Listed below are change in volume per atom and distance to the site's neighbours of 8 point defects in crystals that contain sulfur. Every value was calculated with PET-OMat-S+D3(BJ) using UPET 0.3.1.

| crystal | crystal structure | defect | change in volume (%) | mean distance to neighbours (Å) |
|---|---|---|---|---|
| S | P3_221 | Li-doped, cell of 27 atoms | −2.8 | 2.463 |
| TiPb2S6 | P-3m1 | 4.17% N | −2.6 | 2.271 |
| GaInSeS | P-6m2 | Cd-doped, cell of 32 atoms | −0.5 | 2.657 |
| Ga2S3 | Cc | Ge-doped, cell of 30 atoms | −0.5 | 2.270 |
| Ga3In5Se5S3 | Cm | 10% Cd | −0.3 | 2.608 |
| HfSeS | P3m1 | 6.67% As | −0.3 | 2.683 |
| Sn2Se3S | P3m1 | 12.5% Bi | 0.8 | 2.839 |
| W2SeS3 | Pmm2 | Bi-doped, cell of 24 atoms | 2.3 | 2.852 |

Looking at the change in volume per atom alone, the range runs from −2.8 % for Li-doped S to 2.3 % for Bi-doped W2SeS3. Crystals with a larger distance to the site's neighbours mostly have a larger change in volume per atom as well, though not without exceptions.

Against the trend, the change in volume per atom of Li-doped S (−2.8 %) is smaller than that of Ge-doped Ga2S3 (−0.5 %), even though the distance to the site's neighbours of Li-doped S is larger, 2.463 Å against 2.270 Å. TiPb2S6 with 4.17% N and Ge-doped Ga2S3 have nearly the same distance to the site's neighbours, 2.271 Å and 2.270 Å, yet clearly different values of change in volume per atom: −2.6 % and −0.5 %.